# Computed mean nearest-neighbour distance and surface energy for films with (111) faces

The following table gives mean nearest-neighbour distance and surface energy for 13 films with (111) faces. The values were obtained with EAM, as implemented in LAMMPS 22 Jul 2025.

```
crystal     crystal structure    film  mean nearest-neighbour distance (Å)  surface energy (J/m²)
Al(111)                   fcc  18.7 Å                                 2.86                    0.9
Ag3Pd(111)         Cu3Au type   7.1 Å                                 2.80                    1.0
Ta(111)                   bcc  10.4 Å                                 2.74                    2.5
W(111)                    bcc  22.8 Å                                 2.71                    3.3
Ru(111)                   fcc  13.2 Å                                 2.71                    2.7
Pd(111)                   fcc   6.7 Å                                 2.70                    1.2
Nb(111)                   bcc   8.5 Å                                 2.68                    2.5
Au(111)                   bcc   7.5 Å                                 2.66                    1.0
NiAg3(111)         Cu3Au type   4.6 Å                                 2.66                    1.0
Cu(111)                   fcc   8.3 Å                                 2.53                    1.2
Co(111)                   fcc  12.2 Å                                 2.48                    2.3
Fe(111)                   bcc  10.6 Å                                 2.45                    2.0
Fe3Ni(111)         Cu3Au type   6.0 Å                                 2.45                    1.6
```

For these crystals, the surface energy and the mean nearest-neighbour distance appear unrelated.